We calculated the density and volume per atom of 8 crystals of space group Fm-3m that contain bromine with MACE-MPA-0+D3(BJ), using MACE, and collected the results in this table. The mean atomic mass column comes straight from the chemical formula, not from the calculations.

| crystal | density (g/cm³) | volume per atom (Å³) | mean atomic mass (u) |
|---|---|---|---|
| Cs3ScBr6 | 3.6 | 43.0 | 92.31 |
| Cs3SbBr6 | 3.6 | 46.3 | 99.99 |
| K2SeBr6 | 3.6 | 32.2 | 70.73 |
| Cs3InBr6 | 3.8 | 43.6 | 99.30 |
| Cs2LiLaBr6 | 4.2 | 35.3 | 89.11 |
| Rb2SnBr6 | 4.2 | 33.7 | 85.45 |
| Cs2SeBr6 | 4.3 | 35.0 | 91.58 |
| Cs2SnPbBr6 | 4.4 | 40.7 | 107.12 |

Among these, Cs3SbBr6 has the largest volume per atom (46.3 Å³) and K2SeBr6 has the smallest volume per atom (32.2 Å³). The volume per atom and the mean atomic mass mostly move together, so a larger volume per atom usually means a higher mean atomic mass. Cs3InBr6 doesn't follow this tendency: its volume per atom is larger than that of Cs2SnPbBr6 (43.6 Å³ against 40.7 Å³), yet its mean atomic mass is lower (99.30 u against 107.12 u).